**The band gaps of crystals of space group P4_2/mcm, as calculated**

The following table holds calculated values of the band gaps for 6 crystals of space group P4_2/mcm. The calculations were done with HSE06@PBE in GPAW. Before these calculations, the structures were relaxed with PBEsol. Unlike the other columns, the mean atomic mass follows from the formula and not from the calculations.

```
crystal	band gap (eV)	mean atomic mass (u)
SrHf2PbO6	4.4	75
LaAl2BiO6	4.2	50
KBiF6	5.2	45
KTaF6	9.0	42
KSbF6	7.5	34
KNbF6	8.2	31
```

Where the band gap is larger, the mean atomic mass is mostly lower. Against this tendency, SrHf2PbO6 has a larger band gap than LaAl2BiO6 (4.4 eV against 4.2 eV) and still a higher mean atomic mass (75 u against 50 u). The band gap is largest for KTaF6 (9.0 eV) and smallest for LaAl2BiO6 (4.2 eV).